The data set covers 9 crystals of space group Pmm2 that contain ruthenium. For each crystal it gives density, formation energy and lattice parameter a, calculated with r2SCAN using the unnamed code.

| crystal | density (g/cm³) | formation energy (eV/atom) | a (Å) |
|---|---|---|---|
| RhRu5 | 12.5 | -0.0005 | 2.7043 |
| CoNiIrRuSi8 | 6.4 | -0.4046 | 3.8293 |
| Ru2AsTe | 9.3 | 0.0797 | 3.0715 |
| RuPbBi2O6 | 8.3 | -0.9622 | 3.9797 |
| RuOsB4 | 10.2 | -0.2804 | 2.8725 |
| PtRuW2 | 18.4 | -0.0901 | 2.7690 |
| AlCuRu2 | 9.2 | -0.0736 | 2.7608 |
| TiCo2RuSi8 | 4.9 | -0.3251 | 3.7487 |
| PtRu11 | 13.3 | 0.0036 | 2.7086 |

- The lattice parameter a ranges from 2.7043 Å for RhRu5 to 3.9797 Å for RuPbBi2O6.
- Where the lattice parameter a is larger, the density is usually lower.
- RuPbBi2O6 and TiCo2RuSi8 run against this tendency. The lattice parameter a of RuPbBi2O6 is larger, at 3.9797 Å against 3.7487 Å. Yet its density is higher, at 8.3 g/cm³ against 4.9 g/cm³.
- The tendency also fails for RuOsB4 and AlCuRu2. RuOsB4 has the larger lattice parameter a of the two, with 2.8725 Å compared to 2.7608 Å. Its density of 10.2 g/cm³ is nevertheless higher than the 9.2 g/cm³ of AlCuRu2.
- PtRuW2 and AlCuRu2 have nearly the same lattice parameter a, 2.7690 Å and 2.7608 Å. Their densities differ clearly, at 18.4 g/cm³ and 9.2 g/cm³.